For 9 crystals of two elements, the volume per atom, Fermi velocity and density of states near the Fermi level were calculated with PW91 in VASP 6.6.1 and are given in the table. The mean atomic mass column follows directly from each formula. Remark: with PW91, volumes are usually a little above measured ones, and densities a little below.

```
crystal,volume per atom (Å³),mean Fermi velocity (×10⁵ m/s),mean atomic mass (u),DOS within 0.2 eV of the Fermi level (states/eV per atom)
AuSn (NiAs type),23.9,11.4,158,0.341
Al2Pt (antifluorite),17.6,9.9,83,0.398
YC2 (I4/mmm),14.0,9.1,38,0.263
AlW (Cmmm),15.4,7.1,105,0.478
Ni3Sn (Fm-3m),13.1,4.7,74,0.708
Sr2N (R-3m),29.9,4.6,63,0.330
TiPt (CsCl type),16.1,3.9,121,1.437
RhGe (CsCl type),14.7,3.3,88,1.197
Y2C (R-3m),23.0,2.2,63,0.931
```

Of all entries, Sr2N has the largest volume per atom, at 29.9 Å³, and Ni3Sn the smallest, at 13.1 Å³. Knowing the volume per atom of a crystal in this table says little about its density of states near the Fermi level.